Log entry: formation energy, lattice parameter a and density of crystals of space group Im-3

This entry collects formation energy, lattice parameter a and density of 15 crystals of space group Im-3. We calculated everything with MACE-MPA-0, using MACE 0.3.16. The column for mean atomic mass is just taken from the formula, no calculation involved.

```
crystal      formation energy (eV/atom)  a (Å)  density (g/cm³)  mean atomic mass (u)
EuOs4Sb12                         -0.15  9.403              9.5                   140
Hf4Hg3SnO12                       -2.43  8.118             10.1                    81
PrOs4P12                          -0.61  8.108              7.9                    75
LaOs4P12                          -0.64  8.116              7.9                    75
Hf4Cd3SnO12                       -2.68  8.062              8.6                    68
Hf4Cu3SnO12                       -2.49  7.808              8.5                    61
CaCu3Pt4O12                       -0.89  7.615              9.0                    60
CaCu3Os4O12                       -1.14  7.538              9.2                    59
Zr4Zn3SnO12                       -2.58  7.949              5.8                    44
LaFe4P12                          -0.62  7.825              5.1                    43
CaCu3Ru4O12                       -1.21  7.497              6.5                    41
Al12W                             -0.08  7.542              3.9                    39
Ti4Zn3SnO12                       -2.44  7.554              5.4                    35
NbAl12                            -0.11  7.603              3.1                    32
MnAl12                            -0.10  7.425              3.1                    29
```

On the whole, crystals with a higher mean atomic mass also have a larger lattice parameter a, though not every pair follows this. Not every pair follows it. For CaCu3Os4O12 the mean atomic mass is 59 u and for NbAl12 it is 32 u, but the lattice parameter a of CaCu3Os4O12 (7.538 Å) is smaller than that of NbAl12 (7.603 Å). EuOs4Sb12 comes out with the largest lattice parameter a, 9.403 Å. The smallest lattice parameter a belongs to MnAl12, at 7.425 Å.